# Computed effective electron mass, minimum direct gap and mean nearest-neighbour distance for a set of crystals that contain yttrium

The table contains 14 crystals that contain yttrium. For each crystal it shows the effective electron mass, minimum direct gap and mean nearest-neighbour distance, calculated with PBEsol in VASP.

```
crystal     structure  electron mass (mₑ)  minimum direct gap (eV)  mean nearest-neighbour distance (Å)
Y2GaInS6        P-6m2                0.17                    0.416                                 2.51
Y3In2N5          R-3m                0.31                    0.988                                 2.38
Y3ScIn2N6        Pmmm                0.10                    0.381                                 2.35
YScInN3          Cmmm                0.26                    0.506                                 2.29
La2YScO6        P-3m1                0.50                    1.974                                 2.28
Y3CF5           P-62m                0.59                    1.292                                 2.26
YTlO3             R32                0.26                    1.353                                 2.22
LuY2ScO6        I-42m                0.39                    1.671                                 2.19
Y2Al3N5          R-3m                0.34                    1.474                                 2.16
Y2Al2Ga3N7        R3m                0.40                    1.272                                 2.16
Y6AlInN8        P-42m                0.28                    0.630                                 2.15
YGaO3            Pnma                0.46                    3.979                                 2.03
YCuO2            R-3m                0.65                    2.678                                 1.92
YPO4           P6_222                0.64                    5.540                                 1.67
```

The effective electron mass and the minimum direct gap tend to rise together: a larger effective electron mass usually goes with a larger minimum direct gap. Compare Y3CF5 and LuY2ScO6. Y3CF5 has the larger effective electron mass, 0.59 mₑ against 0.39 mₑ. Its minimum direct gap, however, is smaller: 1.292 eV against 1.671 eV. For the 6 crystals that contain oxygen, the mean minimum direct gap is 2.866 eV, compared with 0.870 eV for the others. YPO4 has the largest minimum direct gap, 5.540 eV. Y3ScIn2N6 has the smallest, 0.381 eV.